### Table of lattice parameter a, Young's modulus and formation energy for crystals with the antifluorite structure

The table covers 9 crystals with the antifluorite structure. Their lattice parameter a, Young's modulus and formation energy were not measured but calculated, using PBE as implemented in Quantum ESPRESSO.

```
crystal  a (Å)  Young's modulus (GPa)  formation energy (eV/atom)
Ba2Si    7.984                  29.31                      −0.293
Rb2S     7.802                  19.50                      −1.024
Sr2Si    7.634                  44.25                      −0.353
In2Cd    7.008                  13.76                       0.049
In2Au    6.685                  49.06                      −0.240
Mg2Si    6.360                 106.92                      −0.156
Li2Se    6.000                  62.78                      −1.271
Al2Pt    5.944                 106.12                      −0.880
Na2O     5.607                  73.99                      −1.188
```

Where the Young's modulus was higher, the lattice parameter a was mostly smaller. Not every pair followed it. Ba2Si had a higher Young's modulus than In2Cd (29.31 GPa against 13.76 GPa), but a lattice parameter a of 7.984 Å, which was larger than the 7.008 Å of In2Cd. Another exception was found for Mg2Si, which had a higher Young's modulus than Na2O (106.92 GPa and 73.99 GPa) but a lattice parameter a that was larger (6.360 Å and 5.607 Å). The Young's modulus was highest for Mg2Si and lowest for In2Cd, with values of 106.92 GPa and 13.76 GPa.